# Crystals of three elements: mean nearest-neighbour distance and band gap

Using the unnamed code with r2SCAN+D3(BJ), we obtained the mean nearest-neighbour distance and band gap of 15 crystals of three elements, listed in the table below.

| crystal | structure | mean nearest-neighbour distance (Å) | band gap (eV) |
|---|---|---|---|
| Mg3Zn2O5 | R-3m | 2.10 | 3.751 |
| Ba2SnO4 | I4/mmm | 2.23 | 3.524 |
| H11C16N3 | P-1 | 1.16 | 1.958 |
| AlGa7P8 | P-4m2 | 2.35 | 1.790 |
| Ga2InP3 | I-4m2 | 2.39 | 1.687 |
| Au2SO4 | Fddd | 1.65 | 1.290 |
| PtSnS4 | P3m1 | 2.47 | 1.175 |
| AlIn3N4 | Pm | 2.01 | 0.759 |
| Zr4Se5S3 | P1 | 2.63 | 0.730 |
| NaCdSb | Pnma | 2.97 | 0.392 |
| In7As6P | R3 | 2.60 | 0.295 |
| WSiGe | Cmmm | 2.61 | 0.000 |
| ThPt2Ge2 | P4/nmm | 2.63 | 0.000 |
| ZrSnTe4 | P-3m1 | 2.92 | 0.000 |
| WSnS4 | P-3m1 | 2.49 | 0.000 |

In most pairs of crystals, the one with the larger mean nearest-neighbour distance has the smaller band gap. Compare Zr4Se5S3 and WSnS4: the mean nearest-neighbour distance is 2.63 Å for Zr4Se5S3 and 2.49 Å for WSnS4, while the band gap is 0.730 eV and 0.000 eV. Against the tendency, the band gap of Zr4Se5S3 is larger. A further exception is NaCdSb: its mean nearest-neighbour distance of 2.97 Å is larger than the 2.61 Å of WSiGe, yet its band gap (0.392 eV) is larger than that of WSiGe (0.000 eV). The mean nearest-neighbour distance is largest for NaCdSb at 2.97 Å and smallest for H11C16N3 at 1.16 Å.